Poisson's ratio, volume per atom and longitudinal speed of sound across crystals that contain antimony

Below are PET-OMat-S values of Poisson's ratio, volume per atom and longitudinal speed of sound for 11 crystals that contain antimony, obtained with UPET.

| crystal | Poisson's ratio | volume per atom (Å³) | longitudinal speed of sound (km/s) |
|---|---|---|---|
| Li2CuSb (F-43m) | 0.2730 | 15.91 | 4.2 |
| Ni3Sb4 (C2/m) | 0.3577 | 18.89 | 3.9 |
| RuSbAs (Pmn2_1) | 0.2509 | 19.46 | 5.2 |
| Ga4SbAs2P (Pm) | 0.2356 | 24.57 | 4.7 |
| ZnSiSbAs (I2_12_12_1) | 0.2444 | 25.21 | 4.6 |
| Al3Ga2Sb2As3 (Cm) | 0.2450 | 26.01 | 4.8 |
| LaAuSb2 (P4/nmm) | 0.2969 | 26.46 | 3.3 |
| AlSb (Pa-3) | 0.2769 | 27.47 | 4.1 |
| In4SbP3 (Cm) | 0.2711 | 28.76 | 4.2 |
| Al2InSb3 (P3m1) | 0.2827 | 32.23 | 4.0 |
| GaIn2Sb3 (Imm2) | 0.2802 | 34.25 | 3.4 |

Poisson's ratio and longitudinal speed of sound tend to move in opposite directions across the table. An exception is RuSbAs: its Poisson's ratio is higher than that of Ga4SbAs2P (0.2509 against 0.2356), yet its longitudinal speed of sound is higher (5.2 km/s against 4.7 km/s). Averaged over the 4 crystals that contain arsenic, the Poisson's ratio is 0.2440. The remaining crystals average 0.2912.